We calculated lattice parameter b and lattice parameter c for 8 crystals of space group Pnma that contain platinum. All values come from PET-OMAD-S calculations carried out in UPET 0.3.1.

```
crystal  b (Å)   c (Å)
PtSi     3.608  5.9119
PtGe     3.707  6.0707
LuPtSi   4.234  7.3012
TiPtSi   3.783  7.3253
TaPtSi   3.807  7.3647
HfPtSi   3.869  7.5038
CaGaPt   4.390  7.5105
ZrPtSi   3.888  7.5336
```

In lattice parameter c, the table spans from PtSi, at 5.9119 Å, up to ZrPtSi, at 7.5336 Å. There is a general tendency for a larger lattice parameter b to go with a larger lattice parameter c. A departure from this pattern is seen for LuPtSi and TaPtSi. Their lattice parameters b are 4.234 Å and 3.807 Å, so LuPtSi has the larger lattice parameter b, but the lattice parameters c are 7.3012 Å and 7.3647 Å, so the lattice parameter c of LuPtSi is smaller. The series TiPtSi 7.3253 Å, ZrPtSi 7.5336 Å, HfPtSi 7.5038 Å differs in a single element, taken from successive rows of one group, and its lattice parameter c goes up at some steps and down at others.